# Crystals of two elements: Poisson's ratio and Debye temperature

The table below lists the Poisson's ratio and Debye temperature of 11 crystals of two elements, calculated with PET-MAD-S 1.6 in UPET.

| crystal | structure | Poisson's ratio | elastic Debye temperature (K) |
|---|---|---|---|
| Si9C | R3m | 0.25 | 628.2 |
| NbC | rock salt | 0.29 | 545.6 |
| SnC | rock salt | 0.21 | 513.6 |
| WO3 | P4/nmm | 0.26 | 483.7 |
| Ge4Sn | I-4m2 | 0.26 | 272.5 |
| NaIn2 | P6_3/mmc | 0.25 | 213.3 |
| AuRu | WC type | 0.41 | 210.1 |
| WMo | R-3m | 0.42 | 207.1 |
| Al2Sn | Immm | 0.41 | 195.4 |
| CdTe | wurtzite | 0.34 | 156.4 |
| CdSb4 | P2_1/c | 0.34 | 145.1 |

The highest Poisson's ratio in the table belongs to WMo, at 0.42. The lowest belongs to SnC, at 0.21. In most cases, a crystal with a higher Poisson's ratio has a lower Debye temperature. The tendency does not hold for NbC and NaIn2. Although the Poisson's ratio of NbC is higher (0.29, compared with 0.25), its Debye temperature of 545.6 K is higher than the 213.3 K of NaIn2. The same departure is seen for WMo relative to CdSb4. Although WMo has the higher Poisson's ratio (0.42 against 0.34 for CdSb4), its Debye temperature, 207.1 K, is higher than that of CdSb4, which is 145.1 K. The mean Poisson's ratio is 0.25 among the 3 crystals that contain carbon and 0.34 among those that do not.